Crystals of space group Cmc2_1: lattice parameter c and maximum zone-centre phonon frequency without LO shift

Below are 9 crystals of space group Cmc2_1. For each one the lattice parameter c and maximum zone-centre phonon frequency without LO shift were calculated with PET-OMAD-S, using UPET.

| crystal | c (Å) | max. phonon at Γ, no LO shift (cm⁻¹) |
|---|---|---|
| CdHg2SeS2 | 6.86 | 281 |
| Mg2HgSe2S | 6.81 | 338 |
| Mg2CdSeS2 | 6.65 | 341 |
| AlGa2As3 | 6.59 | 353 |
| GePb3C2 | 6.06 | 518 |
| Pt4Si3Ge | 5.62 | 402 |
| MoAsP | 5.13 | 419 |
| HfSi2C3 | 4.99 | 826 |
| WP2 | 4.97 | 520 |

The maximum zone-centre phonon frequency without LO shift ranges from 281 cm⁻¹ for CdHg2SeS2 to 826 cm⁻¹ for HfSi2C3. There is a trend. A higher maximum zone-centre phonon frequency without LO shift tends to go with a smaller lattice parameter c. The trend has exceptions. One is GePb3C2. Its maximum zone-centre phonon frequency without LO shift is 518 cm⁻¹, above the 402 cm⁻¹ of Pt4Si3Ge. But its lattice parameter c, 6.06 Å, is larger than the 5.62 Å of Pt4Si3Ge. The mean maximum zone-centre phonon frequency without LO shift is 320 cm⁻¹ for the 3 crystals that contain sulfur. For the others it is 506 cm⁻¹.